### Minimum direct gap, electron affinity and ionisation energy for a set of single layers

This table contains calculated values of minimum direct gap, electron affinity and ionisation energy for 10 single layers. All calculations were done in the unnamed code using rVV10.

| crystal | minimum direct gap (eV) | electron affinity (eV) | ionisation energy (eV) |
|---|---|---|---|
| AlB3P4 | 0.6 | 4.942 | 5.4 |
| CoAuH4O4 | 0.7 | 3.127 | 3.6 |
| Sb2Se3 | 0.8 | 4.653 | 5.4 |
| SnSe | 1.0 | 3.550 | 4.5 |
| Zr2Hf3SeS9 | 1.1 | 5.297 | 6.3 |
| Sc2Ge2Se5 | 1.1 | 5.048 | 6.1 |
| GaAsP2Se6 | 1.1 | 4.438 | 5.3 |
| PtSe2 | 1.4 | 4.558 | 5.8 |
| HfSe2 | 1.5 | 5.040 | 5.7 |
| SnS2 | 1.7 | 5.494 | 6.9 |

The largest electron affinity in the table is that of SnS2, 5.494 eV, and the smallest is that of CoAuH4O4, 3.127 eV. A larger electron affinity usually goes together with a higher ionisation energy in this table. The trend is broken by AlB3P4 and PtSe2. With 4.942 eV, AlB3P4 has a larger electron affinity than PtSe2 with 4.558 eV, but the ionisation energy of AlB3P4 (5.4 eV) is lower than that of PtSe2 (5.8 eV).